## The change in volume per atom and density of states near the Fermi level of point defects in crystals that contain niobium

Calculations with rev-vdW-DF2 in VASP give the change in volume per atom and density of states near the Fermi level of the 12 point defects in crystals that contain niobium listed in the table below.

```
crystal    crystal structure                      defect  change in volume (%)  DOS within 0.4 eV of the Fermi level (states/eV per atom)
NbSnS4                  P3m1  In-doped, cell of 24 atoms                  3.45                                                       0.24
NbW3Se6S2               P3m1   P-doped, cell of 36 atoms                 −0.56                                                       0.34
TiNb2C3                P-3m1                     16.7% N                 −0.73                                                       0.37
NbWSe4                 P-3m1                      25% Bi                  2.43                                                       0.41
NbW3Se8                 Pmm2                     6.25% P                 −1.08                                                       0.44
NbWSe3S                 P3m1                    4.17% As                 −0.21                                                       0.51
HfNbTe4                P-6m2                    6.25% As                  0.94                                                       0.52
NbS2                     R3m                    12.5% Cl                  0.44                                                       0.52
NbSbI                  P-6m2                      25% Te                  0.43                                                       0.66
NbFeSe4                P-6m2  Co-doped, cell of 24 atoms                 −0.02                                                       0.69
NbSe2                  P-6m2   P-doped, cell of 36 atoms                 −0.43                                                       0.73
NbMoTe4                P-6m2  Al-doped, cell of 24 atoms                  1.81                                                       0.74
```

The density of states near the Fermi level spans a range from 0.24 states/eV per atom for In-doped NbSnS4 up to 0.74 states/eV per atom for Al-doped NbMoTe4. The change in volume per atom and the density of states near the Fermi level do not appear to be related in any clear way for these crystals. It is useful to split the table. The 4 crystals that contain sulfur average 0.40 states/eV per atom in density of states near the Fermi level, while the others average 0.57 states/eV per atom.